Net spin moments per atom of crystals of space group P31m

In the table, 10 crystals of space group P31m are given with their net spin moments per atom, which were obtained from r2SCAN calculations in VASP. Prior to these calculations, the structures were relaxed with PBE+U. Mean atomic masses are taken from the formulas and are not results of the calculations.

| crystal | net moment per atom (μB) | mean atomic mass (u) |
|---|---|---|
| Na3V3B2O12 | 0.000 | 22 |
| V3In3Ni2O14 | 0.000 | 38 |
| Sr5NiSn3O12 | 0.095 | 50 |
| Ba5NiSn3O12 | 0.095 | 62 |
| K3V3C2O12 | 0.100 | 24 |
| V5Hg3O14 | 0.119 | 49 |
| Mn5Tl3O14 | 0.454 | 51 |
| V2Mn3In3O14 | 0.545 | 38 |
| Cs3Cr5O9 | 0.882 | 47 |
| Rb3Cr5O9 | 0.882 | 39 |

The net spin moment per atom cannot be told from the mean atomic mass here, since no clear relation between the two is found. The mean net spin moment per atom is 0.063 μB for the 3 crystals that contain nickel and 0.426 μB for all others. Sr5NiSn3O12 and Mn5Tl3O14 are almost alike in mean atomic mass (50 u, 51 u) but clearly apart in net spin moment per atom (0.095 μB, 0.454 μB).